Below are 12 crystals of two elements. The Poisson's ratio, Debye temperature and volume per atom in the table come from PET-OMat-S calculations run in UPET.

```
crystal   structure  Poisson's ratio  elastic Debye temperature (K)  volume per atom (Å³)
NbN         WC type            0.227                          758.0                11.109
MoB        I4_1/amd            0.263                          669.3                10.380
Si9Sn            Cm            0.228                          506.1                21.659
Cr3Re        P4/mmm            0.289                          472.3                12.566
TaAs         I4_1md            0.272                          355.8                17.638
TaRe2     CdI2 type            0.315                          331.6                16.009
SiSn     I2_12_12_1            0.242                          300.1                27.553
In2S3          R-3c            0.358                          254.1                22.928
AgPt      NiAs type            0.348                          245.4                16.413
Ge11Pb5        P3m1            0.282                          196.3                29.852
HgTe      rock salt            0.337                          154.0                29.068
Cu2Pb        I4/mmm            0.417                          144.9                17.844
```

There is a tendency for the Debye temperature to be lower where the Poisson's ratio is higher. The trend breaks for Cr3Re and SiSn. Although Cr3Re has the higher Poisson's ratio of the two (0.289 and 0.242), its Debye temperature is higher, at 472.3 K against 300.1 K. NbN sits at the low end with a Poisson's ratio of 0.227, and Cu2Pb at the high end with 0.417.